Films with (001) faces and their band gap, ionisation energy and electron affinity

I ran 16 films with (001) faces through GPAW at the HSE06@PBE level. The table gives their band gap, ionisation energy and electron affinity. I didn't relax the structures with the method used here. They had been relaxed with r2SCAN beforehand.

```
crystal         crystal structure    film  band gap (eV)  ionisation energy (eV)  electron affinity (eV)
NaF(001)                rock salt  11.4 Å          7.794                   8.627                     0.8
Sr2PdO3(001)                 Immm  19.1 Å          1.954                   4.034                     2.1
TaInO4(001)                  P2/c  10.4 Å          4.502                   7.987                     3.5
NaMgSb(001)                P4/nmm   7.6 Å          1.796                   3.407                     1.6
LuAgSe2(001)           P2_12_12_1   6.7 Å          3.394                   6.878                     3.5
NaH(001)                rock salt  16.8 Å          4.107                   4.923                     0.8
Pb4TeSe2S(001)               C2/m  21.3 Å          1.035                   5.341                     4.3
Y2HfO5(001)                  Cmcm   5.4 Å          3.932                   5.193                     1.3
MgC2(001)                  I4/mmm  16.9 Å          3.211                   7.592                     4.4
NaBiF6(001)                 Fm-3m   4.3 Å          5.593                  11.657                     6.1
BaO(001)                rock salt   5.5 Å          3.112                   4.130                     1.0
AlN(001)                rock salt   6.1 Å          4.350                   5.699                     1.3
RbBSe3(001)                P2_1/c   8.9 Å          2.675                   5.196                     2.5
Li4HN(001)                 I4_1/a   7.4 Å          1.897                   3.221                     1.3
AlAs(001)                    Pa-3   7.0 Å          2.373                   5.988                     3.6
NaReO4(001)                I4_1/a  11.5 Å          5.171                   9.223                     4.1
```

If you sort by ionisation energy, the band gap mostly rises along with it. A higher ionisation energy tends to mean a larger band gap. It doesn't hold for every pair. AlAs(001) has an ionisation energy of 5.988 eV and NaH(001) one of 4.923 eV. Still, the band gap of AlAs(001) (2.373 eV) is smaller than that of NaH(001) (4.107 eV). The 5 crystals that contain sodium have a mean band gap of 4.892 eV. The others average 2.949 eV.